### Films with (001) faces compared by mean nearest-neighbour distance, density of states near the Fermi level and surface energy

We calculate the mean nearest-neighbour distance, density of states near the Fermi level and surface energy of 14 films with (001) faces with PBE in Quantum ESPRESSO 7.5 and collect the values in the table below.

```
crystal         crystal structure    film  mean nearest-neighbour distance (Å)  DOS within 0.2 eV of the Fermi level (states/eV per atom)  surface energy (J/m²)
HfNbO4(001)                P2_1/c   8.0 Å                                 1.97                                                      0.627                   1.27
In(001)                    I4/mmm   6.9 Å                                 3.36                                                      0.584                   0.36
TiNbO4(001)                P2_1/c  10.2 Å                                 1.91                                                      0.404                   1.01
MnO2(001)                  rutile   7.2 Å                                 1.84                                                      0.520                   1.78
Ta2VC3(001)                  Immm   9.3 Å                                 2.12                                                      0.542                   3.43
W(001)                        bcc  20.7 Å                                 2.72                                                      0.704                   4.03
Ti2NbN3(001)               I4/mmm  19.4 Å                                 2.10                                                      0.448                   1.30
Mo2C(001)                    Pbcn   5.2 Å                                 2.04                                                      0.690                   2.83
TiSiGe(001)                  C2/c   6.5 Å                                 2.57                                                      0.979                   1.69
Zr2HfN3(001)                 Immm  14.6 Å                                 2.23                                                      0.402                   2.50
Mo3Si4Ge2(001)               C2/m  18.6 Å                                 2.59                                                      0.346                   1.74
W2MoSi6(001)                 Immm  19.4 Å                                 2.59                                                      0.344                   2.68
HfTi4N5(001)                 Immm   7.6 Å                                 2.03                                                      0.543                   2.64
ScHf4N5(001)                 I4/m   6.8 Å                                 2.20                                                      0.317                   1.44
```

The table reveals no clear link between the density of states near the Fermi level and the surface energy. TiNbO4(001) and Zr2HfN3(001) match closely in density of states near the Fermi level, 0.404 states/eV per atom against 0.402 states/eV per atom, but not in surface energy, 1.01 J/m² against 2.50 J/m².